Table of distance to the site's neighbours and change in volume per atom for point defects in crystals that contain germanium

Calculations with PBEsol in GPAW were carried out for 12 point defects in crystals that contain germanium, and the resulting distance to the site's neighbours and change in volume per atom are tabulated below.

| crystal | crystal structure | defect | mean distance to neighbours (Å) | change in volume (%) |
|---|---|---|---|---|
| GeSn | zinc blende | 25% Al | 2.5056 | −4.44 |
| GeSnTeSe | Pmm2 | 25% Cu, −0.75% biaxial strain in the (001) plane | 2.6168 | −0.75 |
| Si2Ge3Sn | P3m1 | In-doped, cell of 48 atoms | 2.5724 | −0.45 |
| MoGe2 | Pnma | 12.5% W | 2.6631 | 0.12 |
| SrPd2Ge2 | I4/mmm | K-doped, cell of 25 atoms | 3.4205 | 0.16 |
| ZnCu2GeTe4 | I-42m | Au-doped, cell of 32 atoms | 2.6825 | 0.17 |
| Ge | P6_3/mmc | 12.5% Ga | 2.4790 | 0.22 |
| Si3GeSnC3 | P3m1 | Al-doped, cell of 32 atoms | 2.0748 | 0.56 |
| SiGe5N8 | F-43m | C-doped, cell of 28 atoms | 1.9772 | 1.02 |
| Ge7Sn | P3m1 | Bi-doped, cell of 32 atoms | 2.7156 | 1.02 |
| TiPtGe | half-Heusler | Lu-doped, cell of 24 atoms | 2.6787 | 2.30 |
| Si3Ge2C | I-4m2 | P-doped, cell of 30 atoms | 2.4296 | 3.41 |

The distance to the site's neighbours ranges from 1.9772 Å for C-doped SiGe5N8 to 3.4205 Å for K-doped SrPd2Ge2. The change in volume per atom and the distance to the site's neighbours do not appear to be related in any clear way here. The mean distance to the site's neighbours is 2.2635 Å for the 4 crystals that contain silicon and 2.7202 Å for all others in the table.